This table holds calculated volumes per atom for 17 crystals that contain cadmium. The method was PBE, and the program was VASP 6.6.1. Unlike the other columns, mean atomic mass is taken from the formula, not calculated.

| crystal | mean atomic mass (u) | volume per atom (Å³) |
|---|---|---|
| CdSn2Te3 (R32) | 122.10 | 31.7 |
| Zn2CdTe3 (R-3m) | 104.33 | 31.3 |
| Cs2CdSi (P4/mmm) | 101.58 | 46.4 |
| Cd4S (P4/mmm) | 96.34 | 33.5 |
| CdSe (P2_1) | 95.69 | 34.4 |
| CdSe4 (P-3m1) | 85.66 | 23.7 |
| MgCd3Se3 (P6/mmm) | 85.49 | 47.9 |
| ZnCdSe2 (P6/mmm) | 83.93 | 31.6 |
| CdSb2O4 (C2/m) | 59.99 | 17.2 |
| BeCd3S4 (P6/mmm) | 59.31 | 18.6 |
| MgCd2S3 (P6/mmm) | 57.55 | 25.0 |
| MgCd2SO2 (P4mm) | 52.20 | 19.2 |
| BeCdS4 (P2_1/c) | 41.61 | 17.7 |
| CdSi4O (F-43m) | 40.12 | 15.6 |
| Mg3CdS4 (Fmm2) | 39.20 | 18.7 |
| Be2CdS3 (P4/mmm) | 37.77 | 18.4 |
| Be3CdS4 (P3m1) | 33.46 | 17.1 |

At the ends of the volume per atom range stand CdSi4O, with 15.6 Å³, and MgCd3Se3, with 47.9 Å³. Where the volume per atom is larger, the mean atomic mass is mostly higher too.

MgCd3Se3 and Zn2CdTe3 go against this tendency. The volume per atom of MgCd3Se3 is 47.9 Å³ and that of Zn2CdTe3 is 31.3 Å³, but the mean atomic mass of MgCd3Se3, 85.49 u, is lower than that of Zn2CdTe3, 104.33 u. The volume per atom hardly separates CdSn2Te3 (31.7 Å³) from ZnCdSe2 (31.6 Å³). Their mean atomic masses, 122.10 u and 83.93 u, are clearly apart. The 4 crystals that contain beryllium have a mean volume per atom of 17.9 Å³, the others one of 28.9 Å³.